A look at crystals of space group P6_3/mmc that contain oxygen through their minimum direct gap, volume per atom and density

For 10 crystals of space group P6_3/mmc that contain oxygen, we calculated the minimum direct gap, volume per atom and density with PBEsol, using VASP 6.6.1. The results are collected in the table that follows. Unlike the other columns, the mean atomic mass requires no calculation of the crystal. The formula alone fixes it.

```json
[
  {"crystal": "ScInCd2O5", "minimum direct gap (eV)": 0.87, "volume per atom (Å³)": 14.33, "density (g/cm³)": 5.981, "mean atomic mass (u)": 51.62},
  {"crystal": "ZnO", "minimum direct gap (eV)": 0.94, "volume per atom (Å³)": 11.37, "density (g/cm³)": 5.941, "mean atomic mass (u)": 40.69},
  {"crystal": "ScZn4AlO7", "minimum direct gap (eV)": 1.81, "volume per atom (Å³)": 11.29, "density (g/cm³)": 5.038, "mean atomic mass (u)": 34.27},
  {"crystal": "LiInO2", "minimum direct gap (eV)": 1.89, "volume per atom (Å³)": 13.50, "density (g/cm³)": 4.728, "mean atomic mass (u)": 38.44},
  {"crystal": "PbTiO3", "minimum direct gap (eV)": 2.08, "volume per atom (Å³)": 12.48, "density (g/cm³)": 8.068, "mean atomic mass (u)": 60.61},
  {"crystal": "Sr3BPO3", "minimum direct gap (eV)": 2.26, "volume per atom (Å³)": 18.72, "density (g/cm³)": 3.910, "mean atomic mass (u)": 44.08},
  {"crystal": "ScAgO2", "minimum direct gap (eV)": 2.72, "volume per atom (Å³)": 13.58, "density (g/cm³)": 5.651, "mean atomic mass (u)": 46.21},
  {"crystal": "LiLaO2", "minimum direct gap (eV)": 3.33, "volume per atom (Å³)": 17.50, "density (g/cm³)": 4.218, "mean atomic mass (u)": 44.46},
  {"crystal": "LiYO2", "minimum direct gap (eV)": 3.35, "volume per atom (Å³)": 14.82, "density (g/cm³)": 3.581, "mean atomic mass (u)": 31.96},
  {"crystal": "LiScO2", "minimum direct gap (eV)": 3.74, "volume per atom (Å³)": 12.40, "density (g/cm³)": 2.809, "mean atomic mass (u)": 20.97}
]
```

There is a general tendency in the table for a higher density to go along with a smaller minimum direct gap. The tendency does not hold everywhere. Compared with ZnO, PbTiO3 has a higher density (8.068 g/cm³ against 5.941 g/cm³) but a larger minimum direct gap (2.08 eV against 0.94 eV).